### Films with (0001) faces: ionisation energy and minimum direct gap

What follows is a table of 11 films with (0001) faces. For each, the ionisation energy and minimum direct gap come from calculations with HSEsol, carried out in VASP. The crystal structures used here had been relaxed beforehand with a different method, PBEsol.

| crystal | crystal structure | film | ionisation energy (eV) | minimum direct gap (eV) |
|---|---|---|---|---|
| Li2MgPb(0001) | P6_3/mmc | 4.3 Å | 3.059 | 0.73 |
| Te(0001) | P3_121 | 11.9 Å | 5.499 | 0.75 |
| Sn3N4(0001) | P6_3/m | 6.9 Å | 5.917 | 0.92 |
| SrCd2As2(0001) | P-3m1 | 22.0 Å | 4.578 | 0.96 |
| Ge15Sb2N18(0001) | – | 8 Å, Sb at the surface | 5.716 | 1.33 |
| Ge(0001) | P6_3/mmc | 6.6 Å, H-capped | 5.030 | 1.41 |
| Ge3N4(0001) | – | 8 Å, N at the surface | 6.816 | 1.94 |
| Mg2Pt3O8(0001) | R-3m | 14.5 Å | 8.180 | 2.99 |
| Al2O3(0001) | R-3c | 4.3 Å | 6.781 | 4.93 |
| SiO2(0001) | P3_121 | 9.1 Å | 9.657 | 5.37 |
| MgGeO3(0001) | R-3 | 9.2 Å | 7.150 | 5.60 |

As a rule of thumb, the minimum direct gap follows the ionisation energy here. A crystal whose ionisation energy is higher mostly has a minimum direct gap that is larger. The tendency does not hold everywhere. Compared with Ge(0001), Sn3N4(0001) has a higher ionisation energy (5.917 eV against 5.030 eV) but a smaller minimum direct gap (0.92 eV against 1.41 eV). Ge3N4(0001) and Al2O3(0001) are a near match in ionisation energy (6.816 eV and 6.781 eV) but not in minimum direct gap, which is 1.94 eV for Ge3N4(0001) and 4.93 eV for Al2O3(0001).